Below are 7 crystals that contain gallium. For each one, SIESTA calculations at the LDA level give the density and volume per atom shown.

```
crystal       structure  density (g/cm³)  volume per atom (Å³)
GaBi        zinc blende              7.4                 31.25
Al3Ga2InN6           Cm              5.1                 11.31
Al2GaInN4          P2/m              6.4                  9.55
Al2Ga3InN6         P3m1              5.6                 11.49
Ga5Sb2As2P          R3m              5.3                 24.20
AlGa2InP4            Cm              4.0                 21.23
SrGa2Au3         P6/mmm             11.4                 19.86
```

GaBi has the largest volume per atom in the table, 31.25 Å³, and Al2GaInN4 has the smallest, 9.55 Å³. In this table the volume per atom does not follow the density in any clear way. The density of a crystal is its mean atomic mass over its volume per atom. A factor of 1.6605 converts u per Å³ into g/cm³. If you average the volume per atom over the 3 crystals that contain nitrogen, you get 10.78 Å³. For the remaining crystals you get 24.13 Å³. Expect slightly high densities here, because LDA usually underestimates the volume a little.